**Calculated density of states near the Fermi level and work function for films with (001) faces that contain silicon**

For 10 films with (001) faces that contain silicon, the table gives the density of states near the Fermi level and work function calculated with PBEsol in VASP 6.6.1. Before these calculations, all structures were relaxed with PBE.

| crystal | crystal structure | film | DOS within 0.2 eV of the Fermi level (states/eV per atom) | work function (eV) |
|---|---|---|---|---|
| HfSi(001) | – | 8 Å, Hf at the surface | 0.77 | 4.1 |
| MnSi(001) | P2_13 | 4.5 Å | 0.66 | 4.5 |
| SrSi(001) | Cmcm | 8.1 Å | 0.65 | 3.0 |
| TiVSi4(001) | P2/c | 8.1 Å | 0.65 | 4.2 |
| Ta3Si5Ge(001) | – | 13 Å, Si at the surface | 0.63 | 4.3 |
| TiSi2(001) | Fddd | 10.7 Å | 0.59 | 3.8 |
| Co3NiSi4(001) | P2_1 | 8.9 Å | 0.50 | 4.7 |
| NiSi(001) | Pnma | 11.2 Å | 0.40 | 4.5 |
| Ni3Si2Ge(001) | – | 8 Å, Ge at the surface | 0.40 | 4.6 |
| PtSi(001) | Pnma | 15.0 Å | 0.36 | 4.8 |

With 0.77 states/eV per atom, HfSi(001) has the highest density of states near the Fermi level listed, while PtSi(001) has the lowest at 0.36 states/eV per atom. Crystals with a larger work function mostly have a lower density of states near the Fermi level. MnSi(001) and TiSi2(001) go against this tendency. The work function of MnSi(001) is larger (4.5 eV against 3.8 eV), but its density of states near the Fermi level is higher (0.66 states/eV per atom against 0.59 states/eV per atom). Of the crystals in the table, 3 contain nickel. Their mean density of states near the Fermi level is 0.43 states/eV per atom, while the remaining ones average 0.62 states/eV per atom.